The following values of substitution energy, change in volume per atom and distance to the site's neighbours were obtained by calculation for 15 point defects in crystals that contain lead. All calculations used r2SCAN as implemented in VASP 6.6.1.

| crystal | crystal structure | defect | substitution energy (eV) | change in volume (%) | mean distance to neighbours (Å) |
|---|---|---|---|---|---|
| Ba2HfPbO6 | Fm-3m | Ta-doped, cell of 40 atoms | -6.61 | 0.033 | 2.0283 |
| Nb3Pb | Pm-3n | Sb-doped, cell of 32 atoms | -1.54 | -0.460 | 2.9472 |
| Si3Pb | P-4m2 | Ga-doped, cell of 32 atoms | -0.75 | -1.935 | 2.4110 |
| Pb4Se3S | P4/mmm | Cl-doped, cell of 32 atoms | -0.20 | 0.321 | 3.1728 |
| Ba5Al5Pb | P-6m2 | Sr-doped, cell of 33 atoms | -0.04 | -1.053 | 3.5033 |
| PbSe2 | I4/mcm | S-doped, cell of 24 atoms | 0.06 | -0.792 | 2.2406 |
| SrYPb6 | Fm-3m | Sn-doped, cell of 32 atoms | 0.06 | -0.315 | 3.4547 |
| Li2CdPb | Heusler | Al-doped, cell of 32 atoms | 0.48 | -0.790 | 2.9290 |
| Na2CdPb | F-43m | Ga-doped, cell of 32 atoms | 0.58 | -0.417 | 3.1609 |
| SiPbC2 | P3m1 | Ga-doped, cell of 36 atoms | 0.85 | 0.803 | 2.1222 |
| Sn2Pb2SeS3 | R3m | P-doped, cell of 32 atoms | 1.22 | -1.826 | 2.8403 |
| Zr5Pb3 | P6_3/mcm | Mg-doped, cell of 32 atoms | 1.34 | -0.336 | 3.1019 |
| SnPb3Te3Se | P4/mmm | P-doped, cell of 32 atoms | 1.75 | -1.303 | 2.9874 |
| PbS | rock salt | W-doped, cell of 32 atoms | 3.36 | -2.194 | 2.5765 |
| PbTe | rock salt | W-doped, cell of 32 atoms | 4.14 | -1.931 | 2.9118 |

A plot of the change in volume per atom against the distance to the site's neighbours for these crystals would show no clear trend. The largest distance to the site's neighbours in the table is that of Sr-doped Ba5Al5Pb, at 3.5033 Å, and the smallest is that of Ta-doped Ba2HfPbO6, at 2.0283 Å. Sb-doped Nb3Pb and W-doped PbTe have nearly the same distance to the site's neighbours (2.9472 Å and 2.9118 Å) but clearly different values of change in volume per atom (-0.460 % and -1.931 %).